For 9 crystals that contain oxygen, the onset of strong absorption, extinction coefficient at 193 nm, refractive index at 589 nm and refractive index at 193 nm given in the table were obtained from r2SCAN (shifted to the HSE06 gap) calculations performed with VASP.

| crystal | structure | onset of absorption above 10 per μm (eV) | extinction coefficient at 193 nm | refractive index at 589 nm | refractive index at 193 nm |
|---|---|---|---|---|---|
| BaHfSb2O8 | P-3m1 | 5.24 | 0.678 | 1.79 | 2.02 |
| Ba2ZrHfO6 | P4/mmm | 5.77 | 0.503 | 2.05 | 2.69 |
| BaHfAs2O8 | P-3m1 | 6.94 | 0.011 | 1.72 | 2.10 |
| ZnGeO3 | R3c | 5.11 | 0.287 | 1.97 | 2.20 |
| Ca2ZrTiO6 | P4/mmm | 4.72 | 0.675 | 2.12 | 2.00 |
| Bi2TeO6 | Cmce | 4.07 | 1.240 | 2.30 | 2.68 |
| Mn3WO6 | R-3 | 2.72 | 0.971 | 2.54 | 2.40 |
| HfSnPb2O6 | P4/mmm | 4.49 | 1.277 | 2.38 | 2.34 |
| Li8GeSnO8 | Amm2 | 5.51 | 0.385 | 1.69 | 1.92 |

In general, a higher extinction coefficient at 193 nm goes along with a higher refractive index at 589 nm in this set. This trend does not hold for every pair, however. Of BaHfSb2O8 and Ba2ZrHfO6, BaHfSb2O8 has the higher extinction coefficient at 193 nm (0.678 against 0.503), yet its refractive index at 589 nm (1.79) is lower than that of Ba2ZrHfO6 (2.05). The 3 crystals that contain barium have a mean extinction coefficient at 193 nm of 0.397, while the remaining ones average 0.806.